The table lists band gap and effective hole mass for 9 crystals of four elements, calculated with LAK in VASP 6.6.1. The crystal structures were relaxed beforehand with PBEsol.

```
crystal            band gap (eV)  hole mass (mₑ)
CaLi2PbO4 (I-42m)          2.152             3.6
Na2MoSnO6 (R-3)            2.829             3.1
LiHf2BiO6 (R3)             3.668             2.4
Al2GeSnO6 (R3)             1.934             1.7
Sr2TiPbO6 (P4mm)           1.376             1.5
ScAlGaN3 (P3m1)            2.028             0.7
Y2Sc2InN5 (Cm)             1.606             0.5
Li4Zn4PN3 (P-43m)          0.690             0.3
Al2In5As6P (Imm2)          1.240             0.2
```

Crystals with a larger band gap mostly have a larger effective hole mass as well. LiHf2BiO6 does not fit this trend. Its band gap is larger than that of CaLi2PbO4 (3.668 eV against 2.152 eV), yet its effective hole mass is smaller (2.4 mₑ against 3.6 mₑ).